# Computed maximum shift of a host atom and maximum gap near the Fermi level of point defects in crystals that contain phosphorus

The values of maximum shift of a host atom and maximum gap near the Fermi level in the table come from PBE calculations in the unnamed code on 10 point defects in crystals that contain phosphorus.

\begin{tabular}{lrrrr}
\hline
crystal & crystal structure & defect & max. shift of a host atom (Å) & max. gap near the Fermi level (eV) \\
\hline
BP & zinc blende & P-on-B antisite, cell of 54 atoms & 0.22 & 0.9 \\
Y2P3H6F3 & P321 & H vacancy, cell of 41 atoms & 0.47 & 1.8 \\
SnPS3 & Pc & Sn vacancy (9-fold site), cell of 39 atoms & 1.02 & 1.3 \\
ZnGeP2 & I-42d & Ge-on-P antisite, cell of 40 atoms & 0.14 & 0.9 \\
GaP & zinc blende & P interstitial, cell of 33 atoms & 0.75 & 0.8 \\
ZnSnP2 & P-4m2 & Zn-on-Sn antisite, cell of 32 atoms & 0.14 & 0.4 \\
In6AsP5 & C222 & H interstitial, cell of 25 atoms & 0.54 & 0.3 \\
SnPN3 & Amm2 & Cu interstitial, cell of 31 atoms & 0.38 & 1.7 \\
Zn3P2 & P4\_2/nmc & Li interstitial, cell of 41 atoms & 0.19 & 0.3 \\
Al2InAs2P & Imm2 & As vacancy, cell of 29 atoms & 0.48 & 0.9 \\
\hline
\end{tabular}

Averaged over the 3 crystals that contain zinc, the maximum gap near the Fermi level comes to 0.5 eV, against 1.1 eV for the rest. Sorting by the maximum shift of a host atom leaves the maximum gap near the Fermi level without any clear pattern.